The maximum shift of a host atom and defect formation energy shown below were computed for 13 point defects in crystals that contain caesium using PBEsol in GPAW.

```
crystal,crystal structure,defect,max. shift of a host atom (Å),defect formation energy (eV)
Cs4LiFeBr8,P4/mmm,"Cs vacancy, cell of 27 atoms",0.23,4.26
Cs2HF,R-3m,"Cu interstitial, cell of 29 atoms",0.90,1.92
Cs2NaCl3,P-3m1,"Cl vacancy (3-fold site), cell of 23 atoms",0.12,4.33
CsRb3H4,Pm-3m,"Rb vacancy, cell of 31 atoms",0.26,2.64
CsRbPdCl6,F-43m,"Cu interstitial, cell of 37 atoms",0.44,-0.32
CsTlICl,P4mm,"I vacancy, cell of 31 atoms",0.14,2.97
CsRbGe2Br6,Pm,"Ge vacancy (site 2 of 2), cell of 29 atoms",1.77,1.56
Cs2MnF6,Fm-3m,"Cs vacancy, cell of 35 atoms",0.10,5.93
Cs2Rb,Fmmm,"Cs vacancy, cell of 26 atoms",0.15,0.32
Cs2HfCl6,Fm-3m,"Hf vacancy, cell of 35 atoms",1.18,12.96
Cs2SnI3Cl3,R3m,"Cs vacancy (site 1 of 2), cell of 35 atoms",0.31,4.44
CsCaI2Br,Pmmm,"Br-on-I antisite, cell of 30 atoms",0.11,-0.45
CsBC7,Amm2,"Cs vacancy, cell of 35 atoms",0.16,1.94
```

Within this table, the defect formation energy and the maximum shift of a host atom show no clear relation to each other. The mean defect formation energy is 1.05 eV among the 4 crystals that contain rubidium and 4.26 eV among the remaining ones.